Here we consider 11 crystals that contain manganese and report their net spin moments per atom, which were calculated at the r2SCAN level with VASP 6.6.1. All calculations start from crystal structures that were first relaxed with PBE+U. The mean atomic mass simply reflects the formula of each crystal and is not a calculated result.

```
crystal             mean atomic mass (u)  net moment per atom (μB)
Li2MnCrF7 (Imma)                   23.07                     0.727
Mn3CuP2O9 (P-1)                    28.95                     0.001
K2MnNi3F12 (R-3m)                  29.84                     0.500
YV4Mn3O12 (C2/m)                   32.47                     0.131
KMnCdF6 (Imma)                     35.60                     0.000
Mn3IrF12 (Im-3m)                   36.56                     0.750
Sr2MnF6 (Cmce)                     38.24                     0.000
NaLuMn2O6 (Pmn2_1)                 40.38                     0.600
La2MnCoO6 (P2_1/c)                 48.77                     0.600
Mn2Ag2TeO6 (C2/m)                  49.93                     0.000
Mn2Tl2O7 (Fd-3m)                   57.33                     0.544
```

There is no evident connection here between the mean atomic mass and the net spin moment per atom.

A calculation of this type cannot tell us whether each crystal is possible to make. Some of those listed have only been described on paper.